### Mean nearest-neighbour distance and surface energy computed for films with (001) faces

The table below lists the mean nearest-neighbour distance and surface energy of 13 films with (001) faces, all calculated with SevenNet-0 in SevenNet.

| crystal | crystal structure | film | mean nearest-neighbour distance (Å) | surface energy (J/m²) |
|---|---|---|---|---|
| NaSb(001) | P2_1/c | 11.0 Å | 3.07 | 0.14 |
| AuSn4(001) | Ccce | 13.3 Å | 2.83 | 0.23 |
| ZrSi2(001) | Cmcm | 3.7 Å | 2.47 | 1.77 |
| TiSi(001) | Pnma | 7.4 Å | 2.47 | 2.02 |
| Ni2Ge(001) | Pnma | 14.6 Å | 2.39 | 1.42 |
| CoGe(001) | P2_13 | 11.6 Å | 2.37 | 0.93 |
| NaLuO2(001) | I4_1/amd | 10.1 Å | 2.20 | 0.80 |
| MgZnO2(001) | I4_1/amd | 8.6 Å | 2.12 | 0.69 |
| TiC(001) | rock salt | 4.3 Å | 2.10 | 1.89 |
| RbReO4(001) | I4_1/a | 9.7 Å | 1.96 | 0.15 |
| IrO2(001) | rutile | 4.7 Å | 1.90 | 1.81 |
| TaAlO4(001) | C2/m | 12.4 Å | 1.88 | 0.68 |
| GeSnO4(001) | P2_1/c | 7.6 Å | 1.87 | 1.23 |

There is no clear pattern linking the surface energy to the mean nearest-neighbour distance in these data. Of the crystals in the table, NaSb(001) has the largest mean nearest-neighbour distance (3.07 Å) and GeSnO4(001) the smallest mean nearest-neighbour distance (1.87 Å).